This table brings together 8 crystals that contain tellurium and their band gap and volume per atom. The numbers come from PBEsol calculations run in the unnamed plane-wave code.

| crystal | band gap (eV) | volume per atom (Å³) |
|---|---|---|
| MgCdTeS (Cm) | 1.17 | 28.064 |
| TaNbTeSe7 (P1) | 0.00 | 22.847 |
| CdHg3Te4 (P-43m) | 0.00 | 34.422 |
| Ta4InTe4Se4 (F-43m) | 0.00 | 25.549 |
| GaIn3Te4 (I422) | 0.00 | 29.435 |
| Mg2TeS (Cm) | 1.92 | 27.387 |
| Mg2Zn3Te5 (R3m) | 1.36 | 29.979 |
| CsTe2O6 (R-3m) | 0.44 | 15.850 |

The volume per atom does not follow the band gap in any obvious way across this set of crystals. Of all the crystals in the table, CdHg3Te4 has the largest volume per atom at 34.422 Å³, while CsTe2O6 has the smallest volume per atom at 15.850 Å³.